Point defects in crystals that contain scandium: maximum gap near the Fermi level and defect formation energy

The following values are calculated, not measured: maximum gap near the Fermi level and defect formation energy for 15 point defects in crystals that contain scandium, obtained with PBEsol in VASP 6.6.1.

```
crystal     crystal structure                                                                      defect  max. gap near the Fermi level (eV)  defect formation energy (eV)
Sc2AlIn2N5               Imm2                           Sc-on-In antisite (site 2 of 2), cell of 30 atoms                               1.403                         -4.74
Sc3In2N5                 Immm                                         Sc-on-In antisite, cell of 30 atoms                               1.071                         -4.48
LuY2ScO6                   R3                            Sc-on-Y antisite (site 1 of 2), cell of 30 atoms                               4.173                          0.31
ScGaIn2N4                P3m1                                            H interstitial, cell of 33 atoms                               0.821                          1.13
YScAlN3                  P3m1                                          Al-on-Y antisite, cell of 24 atoms                               0.608                          1.47
ScBiTeO2                 Fmm2  Bi-on-Te antisite, −2% biaxial strain in the (110) plane, cell of 25 atoms                               0.435                          1.60
YScAl2N4                 P2/m                                         Al-on-Sc antisite, cell of 32 atoms                               0.807                          1.90
ScBiTe2Se                   –                 Te vacancy (next to 1 Bi and 2 Sc), sheet, cell of 19 atoms                               0.242                          2.03
Sc2AlGa2N5               R-3m                                         Ga-on-Al antisite, cell of 40 atoms                               1.158                          2.29
YScInN3                  I4mm                    N vacancy (next to 1 In, 4 Sc and 1 Y), cell of 29 atoms                               0.500                          2.58
Sc3Ga2N5                 C2/m                                   N vacancy (site 3 of 3), cell of 29 atoms                               0.251                          3.14
Cs2ScAgCl6              Fm-3m                                                Cl vacancy, cell of 29 atoms                               1.522                          3.65
Sc2GaInO6                  R3                           Ga-on-Sc antisite (site 1 of 2), cell of 40 atoms                               3.037                          4.30
MgScGaO4                  R3m                         O vacancy (next to 1 Ga and 3 Sc), cell of 27 atoms                               2.256                          4.90
ScAlCu2O4                P2/m                                         Cu-on-Al antisite, cell of 32 atoms                               1.709                          6.22
```

The largest maximum gap near the Fermi level in the table belongs to the Sc-on-Y antisite in LuY2ScO6 (4.173 eV), and the smallest to the Te vacancy in ScBiTe2Se (0.242 eV). The maximum gap near the Fermi level and the defect formation energy vary largely independently of each other in these data.